Calculated defect formation energy, outward shift of the neighbours and maximum shift of a host atom of germanium vacancies

Calculations with SevenNet-l3i5, performed in SevenNet 0.13.0, provide the defect formation energy, outward shift of the neighbours and maximum shift of a host atom of 13 germanium vacancies, which are shown in the table.

| crystal | crystal structure | defect | defect formation energy (eV) | mean outward shift of neighbours (Å) | max. shift of a host atom (Å) |
|---|---|---|---|---|---|
| Si2GeN4 | Pm | Ge vacancy (site 2 of 2), cell of 27 atoms | 8.563 | 0.09 | 0.16 |
| Ge3Pb | P-4m2 | Ge vacancy (next to 4 Ge), cell of 31 atoms | 0.703 | -0.71 | 0.77 |
| SrGe2PbO6 | P4/mmm | Ge vacancy, cell of 29 atoms | 4.510 | 0.27 | 0.85 |
| Si5Ge3 | P3m1 | Ge vacancy (site 1 of 3), cell of 31 atoms | 2.616 | -0.30 | 0.31 |
| HfGeO4 | Cmmm | Ge vacancy, cell of 47 atoms | 9.401 | 0.28 | 0.42 |
| Ge2SiN4 | Cc | Ge vacancy (site 1 of 2), cell of 27 atoms | 8.070 | 0.01 | 0.08 |
| LiGe2N3 | Cmc2_1 | Ge vacancy, cell of 35 atoms | 8.902 | 0.13 | 0.20 |
| GeC | P6_3mc | Ge vacancy (site 2 of 2), cell of 31 atoms | 6.338 | 0.34 | 0.39 |
| Ge3SnSe3S | R3m | Ge vacancy (next to 3 S and 3 Se), cell of 31 atoms | 0.220 | 0.08 | 0.40 |
| SiGe | P-3m1 | Ge vacancy (next to 4 Ge), −1.2% biaxial strain in the (0001) plane, cell of 31 atoms | 1.018 | -0.38 | 0.40 |
| Si4Ge5Sn | R3m | Ge vacancy (site 2 of 5), cell of 29 atoms | 1.887 | -0.61 | 2.08 |
| PdPt3Si2Ge2 | Pm | Ge vacancy (next to 1 Pd, 5 Pt and 2 Si), cell of 31 atoms | 1.062 | -0.04 | 0.18 |
| Ge7C | P-43m | Ge vacancy (next to 4 Ge), cell of 31 atoms | 0.670 | -0.44 | 0.54 |

- Among the crystals in the table, the Ge vacancy in GeC has the largest outward shift of the neighbours, at 0.34 Å, and the Ge vacancy in Ge3Pb the smallest, at -0.71 Å.
- In general, the defect formation energy is higher where the outward shift of the neighbours is larger, with some exceptions.
- A case that does not fit is that of the Ge vacancy in Ge3SnSe3S and the Ge vacancy in Si4Ge5Sn. The outward shift of the neighbours is 0.08 Å for the Ge vacancy in Ge3SnSe3S and -0.61 Å for the Ge vacancy in Si4Ge5Sn, and the defect formation energy is 0.220 eV and 1.887 eV, so the crystal with the larger outward shift of the neighbours here has the lower defect formation energy.

Defect energies here refer to neutral defects and to atoms exchanged with the pure elements.